We calculated the mean nearest-neighbour distance, band gap and density of 11 crystals of space group R-3c. The method was RPBE, and the program was SIESTA. The calculations do not give the mean atomic mass. We obtain it from the formula.

```json
[
  {"crystal": "Ti2O3", "mean atomic mass (u)": 28.7, "mean nearest-neighbour distance (Å)": 2.033, "band gap (eV)": 0.00, "density (g/cm³)": 4.42},
  {"crystal": "Al5Ir", "mean atomic mass (u)": 54.5, "mean nearest-neighbour distance (Å)": 2.708, "band gap (eV)": 0.00, "density (g/cm³)": 5.90},
  {"crystal": "In2O3", "mean atomic mass (u)": 55.5, "mean nearest-neighbour distance (Å)": 2.191, "band gap (eV)": 0.69, "density (g/cm³)": 6.64},
  {"crystal": "RhF3", "mean atomic mass (u)": 40.0, "mean nearest-neighbour distance (Å)": 2.029, "band gap (eV)": 0.73, "density (g/cm³)": 5.21},
  {"crystal": "AlGaO3", "mean atomic mass (u)": 28.9, "mean nearest-neighbour distance (Å)": 1.885, "band gap (eV)": 2.67, "density (g/cm³)": 4.96},
  {"crystal": "LaAlO3", "mean atomic mass (u)": 42.8, "mean nearest-neighbour distance (Å)": 2.053, "band gap (eV)": 3.91, "density (g/cm³)": 6.25},
  {"crystal": "Sc2O3", "mean atomic mass (u)": 27.6, "mean nearest-neighbour distance (Å)": 2.087, "band gap (eV)": 4.11, "density (g/cm³)": 3.77},
  {"crystal": "Y2O3", "mean atomic mass (u)": 45.2, "mean nearest-neighbour distance (Å)": 2.260, "band gap (eV)": 4.60, "density (g/cm³)": 4.95},
  {"crystal": "YAlO3", "mean atomic mass (u)": 32.8, "mean nearest-neighbour distance (Å)": 1.990, "band gap (eV)": 5.01, "density (g/cm³)": 5.14},
  {"crystal": "Al2O3", "mean atomic mass (u)": 20.4, "mean nearest-neighbour distance (Å)": 1.881, "band gap (eV)": 5.71, "density (g/cm³)": 3.82},
  {"crystal": "AlF3", "mean atomic mass (u)": 21.0, "mean nearest-neighbour distance (Å)": 1.843, "band gap (eV)": 7.30, "density (g/cm³)": 2.86}
]
```

The mean atomic mass and the mean nearest-neighbour distance tend to rise together. A higher mean atomic mass usually comes with a larger mean nearest-neighbour distance. Compare RhF3 and Sc2O3: mean atomic mass 40.0 u and 27.6 u, mean nearest-neighbour distance 2.029 Å and 2.087 Å. Here the crystal with the higher mean atomic mass has the smaller mean nearest-neighbour distance, against the trend. Of all crystals here, Al5Ir has the largest mean nearest-neighbour distance. Its value is 2.708 Å. The smallest mean nearest-neighbour distance belongs to AlF3, with 1.843 Å.

The band gaps here come from RPBE. They are usually smaller than measured ones. The volumes here come from RPBE, which usually makes them slightly too large. The densities are therefore slightly too low.